Calculated maximum shift of a host atom, maximum gap near the Fermi level and defect formation energy, point defects in crystals that contain tellurium

For 15 point defects in crystals that contain tellurium, the maximum shift of a host atom, maximum gap near the Fermi level and defect formation energy were calculated with PBEsol using VASP. The results are tabulated below.

| crystal | crystal structure | defect | max. shift of a host atom (Å) | max. gap near the Fermi level (eV) | defect formation energy (eV) |
|---|---|---|---|---|---|
| Mo3Te2Se3S | – | Se vacancy (site 2 of 3), sheet, cell of 26 atoms | 0.09 | 0.9 | 2.8 |
| GeBiSbTe4 | – | Bi-on-Te antisite (next to 3 Bi), sheet, cell of 28 atoms | 0.11 | 0.5 | 0.7 |
| Bi4Te5Se | – | Te vacancy (site 2 of 3), sheet, cell of 19 atoms | 0.15 | 0.5 | 1.3 |
| BiSb3Te3S3 | – | S vacancy (next to 2 Bi and 1 Sb), sheet, cell of 19 atoms | 0.25 | 0.5 | 1.5 |
| Mg6Te2SeS3 | Pmm2 | S-on-Te antisite (site 2 of 2), cell of 24 atoms | 0.26 | 1.6 | −1.2 |
| NaSbTe2 | R-3m | Cu interstitial, cell of 29 atoms | 0.29 | 0.6 | 1.1 |
| BiSbTe3 | – | Te-on-Sb antisite, sheet, cell of 20 atoms | 0.34 | 0.3 | 1.0 |
| PbTe | rock salt | Pb interstitial, cell of 33 atoms | 0.34 | 0.4 | 3.4 |
| MgZnHg3Te5 | Imm2 | Hg vacancy (site 1 of 3), cell of 29 atoms | 0.38 | 0.2 | 1.9 |
| BiSbTe2Se | Cm | Te vacancy (site 4 of 4), cell of 29 atoms | 0.67 | 0.2 | 1.6 |
| Mg3Te2Se | I-4m2 | Mg vacancy (next to 2 Se and 2 Te), cell of 29 atoms | 0.81 | 1.0 | 4.1 |
| Zn2TeSe | P3m1 | Se interstitial, +3% biaxial strain in the (0001) plane, cell of 37 atoms | 1.01 | 0.5 | 1.3 |
| ZnTe | P6_3mc | Te vacancy (site 1 of 3), cell of 35 atoms | 1.17 | 1.3 | 3.0 |
| CaTeO4 | I4_1/a | Ca interstitial, cell of 25 atoms | 1.37 | 1.7 | −2.7 |
| MgCd3Te2Se2 | Pm | Te interstitial, cell of 33 atoms | 1.43 | 0.5 | 1.5 |

In this table, knowing the maximum gap near the Fermi level of a crystal said little about its defect formation energy. The 5 crystals that contain bismuth had a mean maximum gap near the Fermi level of 0.4 eV. The others had a mean of 0.9 eV.

The defect energies were calculated for neutral defects, with atoms exchanged with the pure elements.